### Crystals of space group I4/mcm that contain sulfur: lattice parameter a and band gap

The following table gives lattice parameter a and band gap for 6 crystals of space group I4/mcm that contain sulfur, as calculated by VASP at the r2SCAN level. Unlike the other columns, mean atomic mass does not come from the calculations but from the formula.

```
crystal   a (Å)  band gap (eV)  mean atomic mass (u)
SrS2     6.1289           1.70                    51
GaS      7.5133           0.38                    51
GaInS3   6.7797           0.00                    56
ZnPbS2   7.1951           0.00                    84
GaTlS2   7.8582           1.04                    85
InTlS2   7.8998           1.24                    96
```

Crystals with a higher mean atomic mass tend to have a larger lattice parameter a. The tendency does not hold for GaInS3 compared with GaS. Although GaInS3 has the higher mean atomic mass (56 u, against 51 u for GaS), its lattice parameter a of 6.7797 Å is smaller than the 7.5133 Å of GaS. Lattice parameter a: maximum 7.8998 Å for InTlS2, minimum 6.1289 Å for SrS2.